### Calculated minimum direct gaps of crystals that contain phosphorus

Listed are 13 crystals that contain phosphorus together with their minimum direct gaps. The numbers come from calculations with LAK, run in VASP. Be aware that the structures were not relaxed with the same method. The relaxation was done earlier with PBE. The mean atomic mass column is derived from the formula and is not a computed property. A word of caution: whether all of these crystals can be made is not something these calculations show. Some of them have never left the paper.

| crystal | structure | mean atomic mass (u) | minimum direct gap (eV) |
|---|---|---|---|
| AlPO4 | P2_1 | 20 | 5.7 |
| Al3As2P | Imm2 | 44 | 2.3 |
| AlGaIn2P4 | Fmm2 | 56 | 2.2 |
| Li2Zn2AsP | R3m | 42 | 2.0 |
| AlInAsP | Pmm2 | 62 | 1.8 |
| Ga7As3P4 | R3m | 60 | 1.7 |
| GaInP2 | P-4m2 | 62 | 1.7 |
| CaGa2P2 | R-3m | 48 | 1.4 |
| InP | zinc blende | 73 | 1.4 |
| Al3In3As5P | P3m1 | 69 | 1.4 |
| Pt3PO4F3 | R3 | 67 | 1.2 |
| MgSnP2 | Ima2 | 51 | 0.5 |
| AlGa5Sb5P | Cm | 85 | 0.2 |

The largest minimum direct gap in the table belongs to AlPO4, at 5.7 eV. At the other end, AlGa5Sb5P has the smallest minimum direct gap, at 0.2 eV. There is a general tendency for a larger minimum direct gap to go with a lower mean atomic mass. Do not expect it to hold for every pair. AlInAsP runs against this trend. Its minimum direct gap is larger than that of CaGa2P2 (1.8 eV against 1.4 eV), yet its mean atomic mass is higher (62 u against 48 u).